## Results for crystals of space group P3m1: transverse speed of sound, elastic constant C33 and estimated Vickers hardness

Using UPET with PET-OMAD-S, we computed transverse speed of sound, elastic constant C33 and estimated Vickers hardness for 9 crystals of space group P3m1. The values follow.

| crystal | transverse speed of sound (km/s) | C33 (GPa) | estimated Vickers hardness (GPa) |
|---|---|---|---|
| GeSn4C | 1.7 | 110 | 2.6 |
| GaInAs2 | 2.3 | 121 | 4.4 |
| Ga3Sb2As | 2.3 | 116 | 4.4 |
| Si2Ge3Sn | 2.6 | 126 | 4.9 |
| AlBSbP | 3.4 | 220 | 7.4 |
| Si2Ge3C | 3.4 | 201 | 7.7 |
| GaIn2N3 | 3.0 | 280 | 8.9 |
| AlGaIn2N4 | 3.4 | 307 | 10.3 |
| AlGa4InN6 | 3.9 | 349 | 13.4 |

Broadly, a crystal with a higher estimated Vickers hardness also has a higher transverse speed of sound. One case against the tendency is GaIn2N3 versus AlBSbP: estimated Vickers hardness 8.9 GPa against 7.4 GPa, but transverse speed of sound 3.0 km/s against 3.4 km/s, so the transverse speed of sound of GaIn2N3 is lower. Averaged over the 3 crystals that contain aluminium, the transverse speed of sound is 3.6 km/s. For the rest it is 2.5 km/s. AlGa4InN6 shows the highest transverse speed of sound here (3.9 km/s), while GeSn4C shows the lowest (1.7 km/s).

Calculations of this kind do not show whether all of these crystals can be made, and some exist only on paper.